Outward shift of the neighbours and maximum shift of a host atom for point defects in crystals that contain carbon

The table lists 9 point defects in crystals that contain carbon with their outward shift of the neighbours and maximum shift of a host atom. All values were calculated with SevenNet-0+D3(BJ) in SevenNet 0.13.0.

```
crystal  crystal structure                                      defect  mean outward shift of neighbours (Å)  max. shift of a host atom (Å)
Y3TlC                Pm-3m                 C vacancy, cell of 39 atoms                                 0.026                           0.03
Si2PbC3             P6_3mc  C vacancy (next to 4 Si), cell of 35 atoms                                 0.129                           0.19
LiC                   Immm          Li-on-C antisite, cell of 32 atoms                                −0.096                           0.73
Ge2CO2               I-4m2                 C vacancy, cell of 24 atoms                                −0.131                           0.18
Si4SnC5                R3m   C vacancy (site 5 of 5), cell of 29 atoms                                 0.040                           0.06
Al4C3                 R-3m  Al vacancy (1-fold site), cell of 48 atoms                                 0.153                           0.20
SiC                 P6_3mc  Si vacancy (site 1 of 3), cell of 47 atoms                                 0.105                           0.12
In2CS                  R3m                 S vacancy, cell of 27 atoms                                −0.255                           0.37
ZrSiC2                P3m1  Zr vacancy (site 2 of 3), cell of 35 atoms                                 0.077                           0.19
```

The largest outward shift of the neighbours in the table belongs to the Al vacancy in Al4C3, at 0.153 Å. The smallest belongs to the S vacancy in In2CS, at −0.255 Å. In this table, the maximum shift of a host atom does not follow the outward shift of the neighbours in any clear way.